Each of the 11 sheets that contain tungsten in the table was calculated with rev-vdW-DF2 in Quantum ESPRESSO, and the rows give the resulting energy above the bulk, band gap, layer spacing and mean nearest-neighbour distance.

```
crystal        form  energy above the bulk (J/m²)  band gap (eV)  layer spacing (Å)  mean nearest-neighbour distance (Å)
TaWTe2S2   2 layers                          0.46          0.000              6.452                                 2.54
Zr2TiWSe8  2 layers                          0.41          0.000              6.147                                 2.59
ReWS4      2 layers                          0.42          0.000              6.182                                 2.40
NbWS4      2 layers                          0.43          0.000              6.119                                 2.43
HfWSe4     2 layers                          0.38          0.000              6.448                                 2.58
WMoTeS3    2 layers                          0.43          0.392              6.612                                 2.46
WS3        3 layers                          0.32          0.979              5.732                                 2.22
WSeS       2 layers                          0.37          1.377              6.419                                 2.46
WS2        2 layers                          0.38          1.418              6.230                                 2.42
WCl2O2     2 layers                          0.09          2.035              8.048                                 1.99
WO2F2      3 layers                          0.29          2.566              4.381                                 1.82
```

In most pairs of crystals, the one with the larger band gap has the lower energy above the bulk. The band gap of WMoTeS3 is larger than that of HfWSe4, 0.392 eV compared with 0.000 eV, and still its energy above the bulk is higher: 0.43 J/m² for WMoTeS3, 0.38 J/m² for HfWSe4.